**Crystals that contain caesium: density and mean nearest-neighbour distance**

Listed here are 13 crystals that contain caesium with their density and mean nearest-neighbour distance. The values come from calculations with PET-OMat-S, run in UPET 0.3.1. Only the formula is needed for the mean atomic mass, which is therefore not a result of the calculations.

```
crystal,structure,density (g/cm³),mean atomic mass (u),mean nearest-neighbour distance (Å)
Cs2InBiBr5Cl,I4mm,4.0,102.5,3.103
CsBC7,Amm2,2.8,25.3,1.637
Cs2InAuBr6,Fm-3m,5.0,105.7,3.008
Cs3Sb,Fm-3m,4.2,130.1,4.046
CsW3O9,P6/mmm,7.2,63.7,2.058
CsCrP2Se7,C2,3.8,72.7,2.397
Cs2PdAs2,Cmcm,4.8,104.4,2.927
Cs2KScI6,Fm-3m,3.7,111.1,3.257
CsPbBr3,cubic perovskite,4.4,116.0,3.252
CsLaTi2S6,P-6m2,4.1,56.0,2.615
CsKPdBr4,Pmmm,3.5,85.4,2.804
CsRbI8,Pc,3.9,123.4,3.106
CsRb3Au7Sn2,R3m,8.0,154.3,2.982
```

Of the crystals listed, Cs3Sb has the largest mean nearest-neighbour distance, 4.046 Å, and CsBC7 the smallest, 1.637 Å. The mean nearest-neighbour distance and the mean atomic mass mostly rise together in this table. Cs2KScI6 runs against this tendency: its mean nearest-neighbour distance of 3.257 Å is larger than that of CsRb3Au7Sn2 (2.982 Å), yet its mean atomic mass, 111.1 u, is lower than the 154.3 u of CsRb3Au7Sn2.